For 16 point defects in crystals that contain germanium, the table gives the substitution energy, change in volume per atom and density of states near the Fermi level as calculated with PBEsol in the unnamed plane-wave code.

| crystal | crystal structure | defect | substitution energy (eV) | change in volume (%) | DOS within 0.4 eV of the Fermi level (states/eV per atom) |
|---|---|---|---|---|---|
| CaNiGe | P4/nmm | Ga-doped, cell of 24 atoms | 0.41 | 0.469 | 0.74 |
| Ti2SiGe | P2/m | Zn-doped, +1.5% biaxial strain in the (001) plane, cell of 24 atoms | 0.37 | -0.492 | 0.63 |
| Mo3Ge | Pm-3n | Sb-doped, cell of 32 atoms | 1.18 | 1.234 | 0.51 |
| Ni4SiGe | Pmn2_1 | Bi-doped, cell of 24 atoms | 3.17 | 4.995 | 0.50 |
| Hf4Co7Ge6 | Im-3m | Ir-doped, cell of 34 atoms | -0.62 | 0.995 | 0.50 |
| Hf2V2SiGe | P4mm | Zr-doped, cell of 24 atoms | 0.46 | 2.519 | 0.49 |
| BaMg2Ge2 | I4/mmm | Sn-doped, cell of 25 atoms | 0.44 | 0.830 | 0.40 |
| Ni3IrSi3Ge | Pm | Ga-doped, cell of 32 atoms | 0.35 | 0.452 | 0.29 |
| Pt2SiGe | P2_1/m | As-doped, cell of 32 atoms | 1.23 | 0.986 | 0.28 |
| Cu2GeSe2S | Imm2 | Sb-doped, cell of 30 atoms | 0.43 | 1.371 | 0.28 |
| Pd2Ge | P-62m | Ga-doped, cell of 27 atoms | -0.18 | 0.040 | 0.27 |
| PdPtGe | Pm | In-doped, cell of 27 atoms | 0.41 | 1.427 | 0.26 |
| IrGe4 | P3_121 | Pt-doped, cell of 30 atoms | -0.02 | 0.393 | 0.24 |
| Ge | diamond | Na-doped, cell of 32 atoms | 2.67 | 2.406 | 0.20 |
| SiGe2Sn | R3m | Sb-doped, cell of 32 atoms | 0.39 | 2.049 | 0.14 |
| Si2Ge3Sn5 | R3m | Al-doped, cell of 30 atoms | 0.07 | -1.484 | 0.13 |

- The table places Ga-doped CaNiGe at one end of the density of states near the Fermi level range, with 0.74 states/eV per atom, and Al-doped Si2Ge3Sn5 at the other, with 0.13 states/eV per atom.
- We find no clear link between substitution energy and density of states near the Fermi level in these data.
- Averaging the density of states near the Fermi level gives 0.51 states/eV per atom over the 3 crystals that contain nickel and 0.33 states/eV per atom over the others.

The defect energies assume neutral defects and atoms exchanged with the pure elements.